## Ionisation energy, electron affinity and minimum direct gap computed for a set of sheets that contain cadmium

The table lists ionisation energy, electron affinity and minimum direct gap for 7 sheets that contain cadmium, calculated with LDA in Quantum ESPRESSO 7.5. All crystals were first relaxed with PBE+D3(BJ), and the calculations were then performed on the relaxed structures.

| crystal | form | ionisation energy (eV) | electron affinity (eV) | minimum direct gap (eV) |
|---|---|---|---|---|
| HfCdCl6 | single layer | 8.13 | 4.615 | 3.567 |
| CaCdH4O4 | 3 layers | 4.79 | 2.230 | 2.645 |
| CdF2 | parallel, F over Cd | 9.01 | 5.822 | 3.261 |
| CdCl2 | 4 layers | 8.10 | 4.812 | 3.307 |
| CdI2 | 3 layers | 6.42 | 4.339 | 2.259 |
| CdPbI4 | single layer | 6.34 | 4.205 | 2.465 |
| CdPb3O4 | single layer | 4.33 | 2.907 | 1.688 |

- The minimum direct gap ranges from 1.688 eV for CdPb3O4 to 3.567 eV for HfCdCl6.
- On the whole, ionisation energy and minimum direct gap rise together in this table: where the ionisation energy is higher, the minimum direct gap is mostly larger too.
- A departure from this pattern is seen for CdI2 and CaCdH4O4. Their ionisation energies are 6.42 eV and 4.79 eV, so CdI2 has the higher ionisation energy, but the minimum direct gaps are 2.259 eV and 2.645 eV, so the minimum direct gap of CdI2 is smaller.